Distance to the site's neighbours and density of states near the Fermi level for a set of point defects in crystals that contain niobium

The distance to the site's neighbours and density of states near the Fermi level of 9 point defects in crystals that contain niobium were computed with VASP, using PBE, and are shown in the following table.

<table>
<tr><th>crystal</th><th>crystal structure</th><th>defect</th><th>mean distance to neighbours (Å)</th><th>DOS within 0.4 eV of the Fermi level (states/eV per atom)</th></tr>
<tr><td>ScHf2Nb</td><td>Pmm2</td><td>25% Na</td><td>3.154</td><td>1.05</td></tr>
<tr><td>Nb2WMo</td><td>Pmm2</td><td>6.25% Pb</td><td>3.039</td><td>0.66</td></tr>
<tr><td>SrNb2PbO6</td><td>P4/mmm</td><td>Bi-doped, cell of 40 atoms</td><td>2.977</td><td>0.40</td></tr>
<tr><td>Nb</td><td>bcc</td><td>12.5% V</td><td>2.838</td><td>1.43</td></tr>
<tr><td>SrNbRu2Si2</td><td>P4mm</td><td>25% Bi</td><td>2.836</td><td>0.59</td></tr>
<tr><td>ScTaNb2Re2</td><td>Imm2</td><td>25% Zr</td><td>2.745</td><td>0.60</td></tr>
<tr><td>Nb4AsP3</td><td>C2</td><td>25% Hf</td><td>2.621</td><td>0.45</td></tr>
<tr><td>TaNbN2</td><td>Pmm2</td><td>12.5% Sb, −1% biaxial strain in the (010) plane</td><td>2.365</td><td>0.09</td></tr>
<tr><td>HfNbAlC</td><td>P-3m1</td><td>B-doped, cell of 32 atoms</td><td>2.236</td><td>0.35</td></tr>
</table>

Of the crystals in the table, ScHf2Nb with 25% Na has the largest distance to the site's neighbours (3.154 Å) and B-doped HfNbAlC the smallest (2.236 Å). In most cases, the crystals with a larger distance to the site's neighbours are also those with a higher density of states near the Fermi level. One exception is Bi-doped SrNb2PbO6. Its distance to the site's neighbours is larger than that of ScTaNb2Re2 with 25% Zr (2.977 Å against 2.745 Å), and still its density of states near the Fermi level, at 0.40 states/eV per atom, is lower than that of ScTaNb2Re2 with 25% Zr, at 0.60 states/eV per atom. Although Nb with 12.5% V and SrNbRu2Si2 with 25% Bi agree closely in distance to the site's neighbours (2.838 Å, 2.836 Å), they differ clearly in density of states near the Fermi level (1.43 states/eV per atom, 0.59 states/eV per atom).